### Table of mean nearest-neighbour distance, density and maximum atomic spin moment for crystals that contain zirconium

The following table gives the mean nearest-neighbour distance, density and maximum atomic spin moment for 12 crystals that contain zirconium. The values are results of PBE calculations run in GPAW. With PBE, calculated volumes are usually a little too large. The densities are correspondingly slightly low. It should be kept in mind that not every crystal considered here is known to be synthesisable. Some exist only as calculated structures.

| crystal | structure | mean nearest-neighbour distance (Å) | density (g/cm³) | max. spin moment of an atom (μB) |
|---|---|---|---|---|
| ZrFe2O4 | spinel | 2.026 | 5.3 | 3.52 |
| ZrFe6Ge6 | P6/mmm | 2.527 | 7.9 | 1.90 |
| ZrHf2MoO8 | Pmm2 | 2.099 | 8.5 | 1.68 |
| ZrV | CsCl type | 2.895 | 6.3 | 1.50 |
| ZrFe6Si6 | P6/mmm | 2.423 | 6.1 | 1.29 |
| ZrTaCoSi2 | I-4m2 | 2.509 | 8.0 | 1.12 |
| Zr2TiAl | R-3m | 2.940 | 5.4 | 0.97 |
| ZrHfTiVO8 | Cmm2 | 1.930 | 5.8 | 0.95 |
| Ba2ZrVO6 | P4/mmm | 2.183 | 6.2 | 0.93 |
| Zr2TiGe | Heusler | 2.916 | 6.6 | 0.77 |
| ZrHfVN3 | P-3m1 | 2.201 | 9.2 | 0.67 |
| Ba2ZrVS6 | P-3m1 | 2.612 | 4.2 | 0.50 |

- The crystals ZrFe2O4 and Ba2ZrVS6 mark the two ends of the range in maximum atomic spin moment, with 3.52 μB and 0.50 μB, respectively.
- Within this set, the maximum atomic spin moment shows no evident dependence on the mean nearest-neighbour distance.
- Averaged over the 3 crystals that contain iron, the maximum atomic spin moment is 2.24 μB. The average for the other crystals is 1.01 μB.